The table below lists the ionisation energy, minimum direct gap and electron affinity of 9 films that contain gallium. I calculated all values with r2SCAN in VASP. The crystal structures come from an earlier relaxation with LDA.

```
crystal             crystal structure                    film  ionisation energy (eV)  minimum direct gap (eV)  electron affinity (eV)
Ga2S3(110)                       Imm2                  13.7 Å                   6.715                     2.86                     3.9
Ga2In2As3P(11-20)                 R3m                   4.1 Å                   5.472                     2.08                     3.6
GaAl3As4(010)                      Cm                   8.0 Å                   5.718                     2.00                     3.8
Y2Ga5In3N10(11-20)                  –   8 Å, Y at the surface                   3.744                     1.62                     2.1
AlGa4As5(010)                      Cm                   8.0 Å                   5.289                     1.55                     4.0
GaIn2AsP2(010)                   Imm2                  18.3 Å                   5.171                     1.34                     3.8
AlGa2Sb3(11-20)                  P3m1                   8.6 Å                   4.833                     1.31                     4.0
GaTlSe2(100)                   I4/mcm                   3.9 Å                   5.709                     1.25                     4.5
GaInN2(11-20)                       –  8 Å, In at the surface                   5.496                     1.12                     4.4
```

The minimum direct gap ranges from 1.12 eV for GaInN2(11-20) up to 2.86 eV for Ga2S3(110). As a rule, where the electron affinity is larger, the minimum direct gap is smaller. There are exceptions, such as Ga2S3(110) and Y2Ga5In3N10(11-20): Ga2S3(110) has the larger electron affinity (3.9 eV against 2.1 eV), yet its minimum direct gap is larger (2.86 eV against 1.62 eV).